Using PBE0@PBE as implemented in GPAW 26.7.0, the band gaps of 9 crystals of space group Imma were calculated. The results are shown below. The calculations start from structures that had been relaxed beforehand with r2SCAN. The mean atomic mass is not a result of the calculations but follows directly from the formula.

| crystal | mean atomic mass (u) | band gap (eV) |
|---|---|---|
| AgBiI4 | 137.41 | 2.69 |
| CsSnI2Br | 117.06 | 1.30 |
| Hf2GeN4 | 69.38 | 2.69 |
| WMoO6 | 46.97 | 2.40 |
| HfSi2N4 | 41.53 | 2.58 |
| ZnAlInO4 | 38.74 | 4.51 |
| Al2CdS2O2 | 37.50 | 2.81 |
| ZnAlGaO4 | 32.30 | 5.81 |
| CaMgHN | 19.85 | 3.78 |

Where the band gap is larger, the mean atomic mass is mostly lower. For AgBiI4 (band gap 2.69 eV, mean atomic mass 137.41 u) and WMoO6 (band gap 2.40 eV, mean atomic mass 46.97 u), the tendency fails: the larger band gap belongs to AgBiI4, yet its mean atomic mass is higher. Averaged over the 3 crystals that contain aluminium, the band gap is 4.38 eV, compared with 2.57 eV for the rest. Of all entries, CsSnI2Br has the smallest band gap at 1.30 eV, and ZnAlGaO4 the largest at 5.81 eV.